# Beryllium-doped crystals: distance to the site's neighbours, gap between filled and empty levels, substitution energy and change in volume per atom

The values in the table are computed ones: the distance to the site's neighbours, gap between filled and empty levels, substitution energy and change in volume per atom of 9 beryllium-doped crystals, from r2SCAN runs in the unnamed plane-wave code.

```
crystal    crystal structure                      defect  mean distance to neighbours (Å)  gap between filled and empty levels (eV)  substitution energy (eV)  change in volume (%)
SiO2                P4_2/mnm  Be-doped, cell of 48 atoms                            1.817                                      0.00                      5.68                  0.01
SiC                   P6_3mc  Be-doped, cell of 48 atoms                            1.916                                      0.00                      3.83                 -0.21
LiZrAlPd               F-43m  Be-doped, cell of 32 atoms                            2.686                                      0.00                      0.74                 -0.33
GaAs                    Pa-3  Be-doped, cell of 64 atoms                            2.325                                      0.00                      0.53                 -1.11
ZnTe             zinc blende  Be-doped, cell of 32 atoms                            2.488                                      1.91                      0.29                 -1.40
ZnS                   P6_3mc  Be-doped, cell of 32 atoms                            2.171                                      2.88                     -0.25                 -1.76
MgGeP2                 I-42d  Be-doped, cell of 40 atoms                            2.271                                      1.71                      0.85                 -2.10
MgO2                    Pa-3  Be-doped, cell of 48 atoms                            1.904                                      4.66                      1.69                 -2.12
Mg2CdSeS2             Cmc2_1  Be-doped, cell of 36 atoms                            2.209                                      2.91                      1.35                 -2.34
```

A smaller distance to the site's neighbours is usually found in the crystals with a higher substitution energy, although not in every case. Compare Be-doped LiZrAlPd with Be-doped ZnS. Although Be-doped LiZrAlPd has a higher substitution energy (0.74 eV versus -0.25 eV), its distance to the site's neighbours is larger (2.686 Å versus 2.171 Å). Be-doped SiO2 has the highest substitution energy in the table, at 5.68 eV, and Be-doped ZnS has the lowest substitution energy, at -0.25 eV. The defect energies are for neutral defects, with atoms exchanged with the pure elements.